Density of states near the Fermi level and change in volume per atom of point defects in crystals that contain yttrium

Here we look at 9 point defects in crystals that contain yttrium. For each of them the table gives the density of states near the Fermi level and change in volume per atom, calculated with r2SCAN in the unnamed code.

```
crystal    crystal structure                      defect  DOS within 0.4 eV of the Fermi level (states/eV per atom)  change in volume (%)
YMgCu                  P-62m                    11.1% Lu                                                       0.79                 -0.65
Y4TeSe2                 R-3m                       25% P                                                       0.59                 -0.39
Y2AlSi2                 Immm  As-doped, cell of 35 atoms                                                       0.37                  0.30
Y2ZnPt                P4/mmm  Al-doped, cell of 32 atoms                                                       0.53                  0.37
YNbN2               P6_3/mmc  Zr-doped, cell of 32 atoms                                                       0.13                  1.01
LaYZn5Pd5               P3m1  In-doped, cell of 36 atoms                                                       0.41                  1.31
Ba2YCu3O7               Pmmm                    8.33% In                                                       0.19                  1.95
YB4                   P4/mbm   P-doped, cell of 40 atoms                                                       0.12                  2.49
Y2Ga8Co               P4/mmm                    12.5% In                                                       0.33                  3.73
```

There is a tendency in the table for the density of states near the Fermi level to be lower where the change in volume per atom is larger. Y2Ga8Co with 12.5% In and Zr-doped YNbN2 are one example that goes against this tendency. Y2Ga8Co with 12.5% In has the larger change in volume per atom (3.73 % against 1.01 %), but its density of states near the Fermi level is higher: 0.33 states/eV per atom against 0.13 states/eV per atom. The density of states near the Fermi level ranges from 0.12 states/eV per atom for P-doped YB4 to 0.79 states/eV per atom for YMgCu with 11.1% Lu.